Calculated mean nearest-neighbour distance and refractive index for crystals of space group Pnma

The table lists 13 crystals of space group Pnma with their mean nearest-neighbour distance and refractive index. All values were calculated with PBEsol in the unnamed plane-wave code.

```json
[
  {"crystal": "GeF2", "mean nearest-neighbour distance (Å)": 1.9551, "long-wavelength refractive index": 1.8},
  {"crystal": "YTa3O9", "mean nearest-neighbour distance (Å)": 1.9889, "long-wavelength refractive index": 2.4},
  {"crystal": "Lu3NbO7", "mean nearest-neighbour distance (Å)": 2.0607, "long-wavelength refractive index": 2.2},
  {"crystal": "HfO2", "mean nearest-neighbour distance (Å)": 2.1354, "long-wavelength refractive index": 2.4},
  {"crystal": "La3NbO7", "mean nearest-neighbour distance (Å)": 2.1469, "long-wavelength refractive index": 2.2},
  {"crystal": "ThO2", "mean nearest-neighbour distance (Å)": 2.3254, "long-wavelength refractive index": 2.3},
  {"crystal": "PbF2", "mean nearest-neighbour distance (Å)": 2.4244, "long-wavelength refractive index": 1.9},
  {"crystal": "SrF2", "mean nearest-neighbour distance (Å)": 2.4468, "long-wavelength refractive index": 1.6},
  {"crystal": "CsSnCl3", "mean nearest-neighbour distance (Å)": 2.8251, "long-wavelength refractive index": 1.9},
  {"crystal": "PbCl2", "mean nearest-neighbour distance (Å)": 2.8483, "long-wavelength refractive index": 2.3},
  {"crystal": "PbBr2", "mean nearest-neighbour distance (Å)": 2.9745, "long-wavelength refractive index": 2.5},
  {"crystal": "BaBr2", "mean nearest-neighbour distance (Å)": 3.2369, "long-wavelength refractive index": 2.0},
  {"crystal": "BaI2", "mean nearest-neighbour distance (Å)": 3.4673, "long-wavelength refractive index": 2.1}
]
```

Among these crystals, the refractive index of PbBr2 is highest, namely 2.5. That of SrF2 is lowest, namely 1.6. Knowing the mean nearest-neighbour distance of a crystal in this table does not tell us much about its refractive index.

On average, the refractive index is 1.8 for the 3 crystals that contain fluorine, and 2.2 for the rest. Take GeF2, with a mean nearest-neighbour distance of 1.9551 Å, and YTa3O9, with 1.9889 Å. The two are close. The refractive index, at 1.8 and 2.4, is not. A single element changes in the series PbF2 1.9, PbCl2 2.3, PbBr2 2.5, each time to the one below it. The refractive index goes up each time.